For 12 crystals that contain tin we computed the band gaps at the HSE03 level in VASP. The results are given in the following table. All calculations start from structures relaxed with PBE. We list the mean atomic mass for reference. It is taken from the formula rather than computed.

| crystal | band gap (eV) | mean atomic mass (u) |
|---|---|---|
| Si2GeSnO8 (Cmmm) | 3.76 | 31 |
| HfSnO4 (I4_1/amd) | 3.76 | 60 |
| Zr2HfSnO8 (P-4m2) | 3.54 | 51 |
| GeSnO3 (Amm2) | 1.82 | 48 |
| SnO2 (Pa-3) | 1.79 | 50 |
| Zn3Sn2PbP6 (P-4m2) | 0.68 | 69 |
| Sn2PbTe2Se (P-3m1) | 0.34 | 130 |
| Si3Sn (P-3m1) | 0.33 | 51 |
| SiSn (Pmm2) | 0.18 | 73 |
| GeSnTe4 (Cmmm) | 0.00 | 117 |
| SiSn7 (P-43m) | 0.00 | 107 |
| SnS2 (Pa-3) | 0.00 | 61 |

HfSnO4 and SnS2 have nearly the same mean atomic mass (60 u and 61 u), but clearly different band gaps: 3.76 eV for HfSnO4 and 0.00 eV for SnS2. Broadly speaking, the crystals whose mean atomic mass is higher are the ones whose band gap is smaller. One exception is Sn2PbTe2Se compared with SnS2: Sn2PbTe2Se has the higher mean atomic mass of the two (130 u against 61 u), yet its band gap is larger (0.34 eV against 0.00 eV). The same happens with HfSnO4 and SnO2. The mean atomic mass of HfSnO4, at 60 u, is higher than the 50 u of SnO2, but the band gap of HfSnO4 is larger, at 3.76 eV against 1.79 eV.